The table gives the Young's modulus and minimum optical phonon frequency calculated for 12 crystals of space group Pmm2. The calculations were performed with tblite at the GFN1-xTB level.

| crystal | Young's modulus (GPa) | min. optical phonon at Γ (cm⁻¹) |
|---|---|---|
| B3AsP2 | 312 | 134.99 |
| Ga3InSbN3 | 102 | 47.29 |
| Al3BAsP3 | 98 | 53.19 |
| Si5Ge6Sn | 93 | 42.95 |
| Al8AsP7 | 92 | 69.42 |
| Al3Ga3AsP5 | 85 | 59.57 |
| TaW3S8 | 84 | 20.88 |
| VW3S8 | 74 | 20.09 |
| AlGa5As4P2 | 71 | 47.95 |
| NbW2MoS8 | 70 | 20.35 |
| ZrTaW2S8 | 63 | 20.15 |
| GaIn5BiP5 | 52 | 14.57 |

The minimum optical phonon frequency ranges from 14.57 cm⁻¹ for GaIn5BiP5 to 134.99 cm⁻¹ for B3AsP2. In most cases, the minimum optical phonon frequency is higher where the Young's modulus is higher. This tendency does not hold for Ga3InSbN3 and Al8AsP7. Although Ga3InSbN3 has the higher Young's modulus of the two (102 GPa against 92 GPa), its minimum optical phonon frequency, 47.29 cm⁻¹, is lower than that of Al8AsP7, 69.42 cm⁻¹. A further exception is found for Si5Ge6Sn and Al3Ga3AsP5. Although the Young's modulus of Si5Ge6Sn is higher (93 GPa against 85 GPa), its minimum optical phonon frequency is lower (42.95 cm⁻¹ against 59.57 cm⁻¹). The mean minimum optical phonon frequency amounts to 73.02 cm⁻¹ for the 5 crystals that contain arsenic and to 26.61 cm⁻¹ for the others.